## Films that contain bromine: band gap, electron affinity and ionisation energy

The table below lists 6 films that contain bromine with their band gap, electron affinity and ionisation energy, all calculated with MS2 in GPAW 26.7.0. The crystal structures used here had been relaxed beforehand with PBEsol.

```
crystal          crystal structure                               film  band gap (eV)  electron affinity (eV)  ionisation energy (eV)
Li2BrCl(11-20)                   –             8 Å, Cl at the surface          6.068                    1.45                    7.52
LiBr(11-20)                      –             8 Å, Br at the surface          5.823                    1.67                    7.49
Li2BrF(11-20)                    –              8 Å, F at the surface          5.459                    1.14                    6.60
Li2IBr(11-20)                    –              8 Å, I at the surface          5.308                    1.73                    7.04
CsRbSiI5Br(010)               Imm2                              7.9 Å          1.147                    4.72                    5.87
Ge3Br(111)                       –  10 Å, H-capped, Br at the surface          0.625                    5.04                    5.67
```

Crystals with a larger electron affinity mostly have a smaller band gap, although this is a tendency rather than a strict rule. An exception appears with Li2BrCl(11-20) and Li2BrF(11-20). The band gap of Li2BrCl(11-20) is larger (6.068 eV, against 5.459 eV for Li2BrF(11-20)), even though Li2BrCl(11-20) has the larger electron affinity (1.45 eV, against 1.14 eV). The largest electron affinity in the table belongs to Ge3Br(111) (5.04 eV). The smallest electron affinity belongs to Li2BrF(11-20) (1.14 eV).